The maximum atomic spin moment and band gap listed here for 8 crystals that contain fluorine are calculated values (PBE, FLEUR). Mean atomic masses come from the chemical formulas, not from the calculations.

| crystal | max. spin moment of an atom (μB) | mean atomic mass (u) | band gap (eV) |
|---|---|---|---|
| RbKMn2F6 (Fm-3m) | 4.408 | 34.84 | 2.7 |
| Cs2NaFeF6 (Fm-3m) | 4.080 | 45.86 | 1.7 |
| FeF2 (rutile) | 3.436 | 31.28 | 0.4 |
| FeCoCl2F2 (Cmmm) | 3.519 | 37.28 | 0.0 |
| FeCoF4 (Cmmm) | 3.674 | 31.80 | 0.0 |
| Cr2HF (P-4m2) | 2.420 | 31.00 | 0.0 |
| CoSnPF (P4/mmm) | 1.902 | 56.90 | 0.0 |
| NaCrF3 (Cmcm) | 3.419 | 26.40 | 0.0 |

Of all entries, RbKMn2F6 reaches the largest maximum atomic spin moment, 4.408 μB, while CoSnPF has the smallest maximum atomic spin moment, 1.902 μB. Crystals with a larger maximum atomic spin moment tend to have a larger band gap. An exception: FeCoF4 has a larger maximum atomic spin moment than FeF2 (3.674 μB against 3.436 μB), yet its band gap is smaller (0.0 eV against 0.4 eV). As a rule, PBE underestimates band gaps compared with measurement.